Calculated values of mean nearest-neighbour distance and surface energy: films with (001) faces that contain silicon

The following values of mean nearest-neighbour distance and surface energy for 8 films with (001) faces that contain silicon are calculated, not measured. The calculations used CHGNet 0.3.0 as implemented in the chgnet package.

```
crystal      crystal structure    film  mean nearest-neighbour distance (Å)  surface energy (J/m²)
SiO2(001)               rutile   6.7 Å                               1.7117                  2.184
Co2Si(001)                Pnma   3.5 Å                               2.3111                  1.964
HfSi(001)                 Pnma   5.2 Å                               2.5411                  1.416
MgSiO3(001)               Pnma   7.2 Å                               1.8243                  0.984
CoSi(001)                P2_13  11.1 Å                               2.2953                  0.935
FeSi(001)                P2_13   8.8 Å                               2.2874                  0.912
HfSiO4(001)             I4_1/a  10.5 Å                               1.7394                  0.684
Si(001)               I4_1/amd   8.6 Å                               2.4575                  0.385
```

In terms of surface energy, SiO2(001) comes top with 2.184 J/m² and Si(001) bottom with 0.385 J/m². The mean nearest-neighbour distance shows no obvious dependence on the surface energy across the table.